Calculated birefringence, elastic constant C13 and elastic constant C12 across crystals that contain zirconium

For 7 crystals that contain zirconium, the birefringence, elastic constant C13 and elastic constant C12 listed here were calculated with PBE, using VASP.

```
crystal    structure  birefringence, extraordinary less ordinary index  C13 (GPa)  C12 (GPa)
Ca2ZrTiO6       P4mm                                             -0.10         72       58.5
Zr2SnPbO6     P4/mmm                                              0.00         87       87.8
ZrHfO4         I-4m2                                             -0.03        136      101.8
ZrO2        I4_1/amd                                             -0.05        134      103.2
ZrSnPb2O6     P4/mmm                                              0.02         89      115.8
Sr2ZrHfO6     P4/mmm                                              0.00         74      122.3
Mg2ZrGeO6         R3                                              0.03         79      127.3
```

Crystals with a higher elastic constant C12 mostly have a higher birefringence as well. An exception appears with ZrO2 and Zr2SnPbO6. Although ZrO2 has the higher elastic constant C12 (103.2 GPa against 87.8 GPa), its birefringence of -0.05 is lower than the 0.00 of Zr2SnPbO6.